Crystals of space group P1 that contain oxygen: band gap on the k-point mesh and net spin moment per atom

For 9 crystals of space group P1 that contain oxygen we calculated the band gap on the k-point mesh and net spin moment per atom with r2SCAN, running VASP, and the results are summarised below. The crystal structures had been relaxed beforehand with PBE+U. A gap below 0.1 eV counts as zero. The mean atomic mass is not a calculated result but follows from the formula.

| crystal | gap on the k-point mesh (eV) | mean atomic mass (u) | net moment per atom (μB) |
|---|---|---|---|
| RbMnTlO4 | 0.1 | 58 | 0.14 |
| Rb4Cr5O12 | 0.2 | 38 | 0.48 |
| Sr4Mn2Fe7O17 | 0.3 | 37 | 0.53 |
| Mn8CoNiO10 | 0.0 | 36 | 0.25 |
| Ti2ZnFeO6 | 0.6 | 31 | 0.40 |
| SrV2Al2O7 | 1.1 | 30 | 0.33 |
| Na3Cr4Co5O16 | 0.0 | 30 | 0.50 |
| V2S3O9 | 0.9 | 24 | 0.00 |
| Li14Fe2O9 | 0.8 | 14 | 0.32 |

The net spin moment per atom and the band gap on the k-point mesh do not appear to be related here in any clear way. Sr4Mn2Fe7O17 has the largest net spin moment per atom in the table (0.53 μB), and V2S3O9 the smallest net spin moment per atom (0.00 μB).